**Calculated shortest interatomic distance and volume per atom for crystals of two elements**

The unnamed code was used with PBE+D3(BJ) to calculate shortest interatomic distance and volume per atom. The calculations cover 11 crystals of two elements. The table below gives the results. The chemical formula alone gives the mean atomic mass. It is listed for reference, not as a calculated result.

```
crystal             shortest distance (Å)  volume per atom (Å³)  mean atomic mass (u)
MgH2 (CdI2 type)                     1.96                 10.57                  8.77
PbO (P4/nmm)                         2.34                 20.32                111.60
WS2 (2H-MoS2 type)                   2.41                 17.43                 82.65
Hf2C (P4/nmm)                        2.45                 14.71                123.00
ScCl3 (R-3)                          2.49                 25.78                 37.83
BaH2 (P-3m1)                         2.50                 16.26                 46.45
SnS2 (P6_3mc)                        2.58                 22.63                 60.94
InSe (R3m)                           2.66                 29.29                 96.90
InSe (P-6m2)                         2.66                 29.30                 96.90
PbS (Cmcm)                           2.70                 25.50                119.63
GaSb (rock salt)                     2.86                 23.27                 95.74
```

For GaSb, the shortest interatomic distance is 2.86 Å. No other crystal in the table reaches this value. At the other end, MgH2 has the smallest shortest interatomic distance, 1.96 Å. Sorting by volume per atom gives a rough picture of the shortest interatomic distance. Crystals with a larger volume per atom mostly also have a larger shortest interatomic distance. Compare InSe (R3m) with GaSb. The volume per atom is 29.29 Å³ for InSe (R3m) and 23.27 Å³ for GaSb, so it is larger for InSe (R3m). The shortest interatomic distance is 2.66 Å for InSe (R3m) and 2.86 Å for GaSb, which is smaller for InSe (R3m).